Ran 6 crystals of four elements in the unnamed plane-wave code with PBE+D3(BJ). The table lists the resulting volume per atom, effective electron mass, shear modulus and minimum optical phonon frequency.

```
crystal,volume per atom (Å³),electron mass (mₑ),shear modulus (GPa),min. optical phonon at Γ (cm⁻¹)
Li3AgAuH5 (Imm2),9.221,0.408,17.16,31.67
ZrPtSe2S2 (Pm),20.943,0.510,25.24,89.91
SrHgPBr (Pmm2),29.233,0.284,12.97,40.91
Mg2SiSnO6 (R3),10.059,0.380,95.69,193.75
GaInSeS (R3m),25.262,0.118,18.33,49.52
Ga3InSeS3 (P3m1),23.448,0.164,19.05,20.86
```

Trend: larger effective electron mass, smaller volume per atom. It holds for most rows, not all. ZrPtSe2S2 and Li3AgAuH5 go against this. Effective electron mass: 0.510 mₑ for ZrPtSe2S2, 0.408 mₑ for Li3AgAuH5. Volume per atom: 20.943 Å³ for ZrPtSe2S2, 9.221 Å³ for Li3AgAuH5. So ZrPtSe2S2 has the larger effective electron mass but the larger volume per atom. For effective electron mass, ZrPtSe2S2 is at the top with 0.510 mₑ and GaInSeS at the bottom with 0.118 mₑ.